The table below lists the electron affinity and band gap of 7 films that contain antimony, all calculated with PBE+D3(BJ) in CP2K 2026.2. Structural relaxation had been carried out earlier with PBEsol, and the relaxed structures were used as given.

| crystal | crystal structure | film | electron affinity (eV) | band gap (eV) |
|---|---|---|---|---|
| Ga4InSbAs4(11-20) | R3m | 4.1 Å | 3.5 | 1.44 |
| Al2Ga2SbAs3(11-20) | R3m | 10.2 Å | 4.4 | 0.52 |
| GaInSbP(11-20) | R3m | 4.2 Å | 3.7 | 1.52 |
| CaCd2Sb2(10-11) | P-3m1 | 10.6 Å | 3.8 | 0.49 |
| In2SbAs(11-20) | R3m | 6.7 Å | 4.4 | 0.29 |
| Al2Ga2InSb5(11-20) | R3m | 8.8 Å | 4.0 | 0.67 |
| KSbO2(001) | C2/c | 9.2 Å | 2.4 | 1.96 |

Of the crystals in the table, KSbO2(001) had the largest band gap, at 1.96 eV, and In2SbAs(11-20) the smallest band gap, at 0.29 eV. Across the table, the electron affinity was generally smaller for crystals whose band gap was larger. The tendency did not hold for Al2Ga2SbAs3(11-20) and CaCd2Sb2(10-11). Although the band gap of Al2Ga2SbAs3(11-20) was larger (0.52 eV, compared with 0.49 eV), its electron affinity came out larger (4.4 eV, compared with 3.8 eV).